Table of crystals of space group R-3m with their volume per atom, density and formation energy

The following table collects calculated volume per atom, density and formation energy for 15 crystals of space group R-3m. We obtain them with PW91 in SIESTA 5.4.2.

| crystal | volume per atom (Å³) | density (g/cm³) | formation energy (eV/atom) |
|---|---|---|---|
| Li5Sn2 | 18.29 | 3.5 | -0.4153 |
| ScGaP2 | 18.42 | 4.0 | -0.6276 |
| AlCuO2 | 10.26 | 5.0 | -2.1126 |
| ZrAlC2 | 11.66 | 5.1 | -0.1520 |
| ScGaAs2 | 20.72 | 5.3 | -0.5582 |
| NaNbO2 | 11.29 | 5.4 | -2.1604 |
| In2AsP | 23.05 | 6.0 | -0.0377 |
| ScInN2 | 12.38 | 6.3 | -1.0127 |
| In2TeN | 21.50 | 7.2 | 0.2066 |
| La4Hf3TiO14 | 14.13 | 7.3 | -3.5903 |
| ScAuO2 | 14.07 | 8.1 | -2.3646 |
| FeNi | 11.33 | 8.4 | -0.0134 |
| HfTiC2 | 11.48 | 9.1 | -0.9672 |
| Ir3Sn2S2 | 18.76 | 11.1 | -0.2475 |
| CuPt | 14.04 | 15.3 | -0.1600 |

The lowest density belongs to Li5Sn2 (3.5 g/cm³), the highest density to CuPt (15.3 g/cm³). In this table, the formation energy and the density show no clear relation.